Using VASP with r2SCAN+rVV10, the band gaps were calculated for 11 crystals of space group Cm that contain selenium. The table below shows what came out. These calculations did not relax the structures themselves. The structures had already been relaxed with r2SCAN+D3(BJ). The mean atomic mass in the table comes from the formula of each crystal, not from the calculations.

```
crystal       band gap (eV)  mean atomic mass (u)
Nb2SeS3Br4             1.40                 68.06
Al6Te2Se3S             1.42                 57.17
Ga5InSe6               1.23                 78.11
Sb4Te3Se3              0.24                110.68
Mo4SeS7                0.93                 57.27
Nb2W2TeSe4S3           0.00                 91.10
NbW3TeSe4S3            0.00                 98.67
Re2Mo2Se7S             0.00                 95.76
Ga6Te2Se3S             1.17                 78.54
Hf2TeSeS2              0.00                104.61
In6Te2Se3S             0.80                101.09
```

In this table, a larger band gap mostly comes with a lower mean atomic mass. We should read this as a tendency, since not every pair of crystals follows it. We can see an exception when we compare In6Te2Se3S with Nb2W2TeSe4S3. In6Te2Se3S has the larger band gap (0.80 eV against 0.00 eV), and yet its mean atomic mass of 101.09 u is higher than the 91.10 u of Nb2W2TeSe4S3. A simple series shows a clear trend. In Al6Te2Se3S 1.42 eV, Ga6Te2Se3S 1.17 eV, In6Te2Se3S 0.80 eV, one element is replaced by the next one down its group, and each replacement lowers the band gap.